**Calculated density of states near the Fermi level, defect formation energy and maximum shift of a host atom of point defects in crystals that contain oxygen**

We calculated the density of states near the Fermi level, defect formation energy and maximum shift of a host atom of 6 point defects in crystals that contain oxygen with r2SCAN, using the unnamed code, and collected the results in the table below.

| crystal | crystal structure | defect | DOS within 0.4 eV of the Fermi level (states/eV per atom) | defect formation energy (eV) | max. shift of a host atom (Å) |
|---|---|---|---|---|---|
| Sr2AlMoO6 | Fm-3m | Al vacancy, cell of 39 atoms | 0.141 | 5.69 | 0.13 |
| TiIr2WO8 | Immm | O vacancy (next to 2 Ir and 1 W), cell of 23 atoms | 0.261 | 4.25 | 0.11 |
| MoO3 | ReO3 type | Mo interstitial, cell of 33 atoms | 0.372 | 8.48 | 0.16 |
| CuO | P4_2/mmc | O interstitial, cell of 33 atoms | 0.507 | 1.78 | 0.68 |
| Ca3InO | Pm-3m | O vacancy, cell of 34 atoms | 0.562 | 6.69 | 0.13 |
| Sc6In2O | Fm-3m | In interstitial, cell of 37 atoms | 0.987 | 2.69 | 1.27 |

The maximum shift of a host atom is largest for the In interstitial in Sc6In2O (1.27 Å) and smallest for the O vacancy in TiIr2WO8 (0.11 Å). As a rule, a larger maximum shift of a host atom comes with a higher density of states near the Fermi level here, with some exceptions. The Mo interstitial in MoO3 and the O vacancy in Ca3InO run the other way. The maximum shift of a host atom of the Mo interstitial in MoO3, at 0.16 Å, is larger than the 0.13 Å of the O vacancy in Ca3InO, yet the density of states near the Fermi level of the Mo interstitial in MoO3 is lower, at 0.372 states/eV per atom against 0.562 states/eV per atom. The defects are neutral. Their energies are for atoms exchanged with the pure elements.